# Films with (100) faces: mean nearest-neighbour distance, density of states near the Fermi level and surface energy

For 14 films with (100) faces we computed the mean nearest-neighbour distance, density of states near the Fermi level and surface energy at the PBEsol level in GPAW 26.7.0. The results are given in the following table.

| crystal | crystal structure | film | mean nearest-neighbour distance (Å) | DOS within 0.2 eV of the Fermi level (states/eV per atom) | surface energy (J/m²) |
|---|---|---|---|---|---|
| Y3Au2(100) | P4/mbm | 4.0 Å | 2.86 | 1.120 | 1.301 |
| NaAlGe(100) | P4/nmm | 12.4 Å | 2.74 | 0.100 | 0.614 |
| TaW(100) | Cmmm | 6.4 Å | 2.64 | 1.557 | 3.901 |
| V2Ga5(100) | P4/mbm | 13.3 Å | 2.59 | 0.671 | 1.810 |
| TaSiAs(100) | P4/nmm | 8.7 Å | 2.57 | 0.477 | 2.131 |
| YCuAsP(100) | P4/nmm | 5.7 Å | 2.52 | 0.586 | 1.534 |
| Ta2AsP(100) | Imm2 | 5.0 Å | 2.48 | 0.696 | 2.739 |
| CuW(100) | P4/nmm | 4.8 Å | 2.48 | 0.774 | 2.857 |
| WP2(100) | C2/m | 14.8 Å | 2.40 | 0.413 | 1.797 |
| PtSi(100) | Pnma | 11.2 Å | 2.40 | 0.272 | 1.743 |
| Si2Ge3C(100) | Imm2 | 7.2 Å | 2.16 | 0.206 | 0.989 |
| TiMoC(100) | I-4m2 | 6.3 Å | 2.02 | 0.784 | 2.389 |
| CuSnO2(100) | P4/nmm | 7.7 Å | 2.01 | 0.388 | 0.515 |
| IrO2(100) | rutile | 6.7 Å | 1.94 | 0.788 | 2.264 |

The surface energy and the density of states near the Fermi level mostly move together here. A crystal with a higher surface energy usually also has a higher density of states near the Fermi level. The trend does not hold for TaSiAs(100) and Y3Au2(100). The surface energy is 2.131 J/m² for TaSiAs(100) and 1.301 J/m² for Y3Au2(100), while the density of states near the Fermi level is 0.477 states/eV per atom for TaSiAs(100), which is lower than the 1.120 states/eV per atom of Y3Au2(100). Looking at the surface energy, TaW(100) comes out on top with 3.901 J/m², and CuSnO2(100) comes last with 0.515 J/m². Among the 3 crystals that contain tantalum, the mean surface energy comes to 2.924 J/m². The other crystals reach a mean of 1.619 J/m².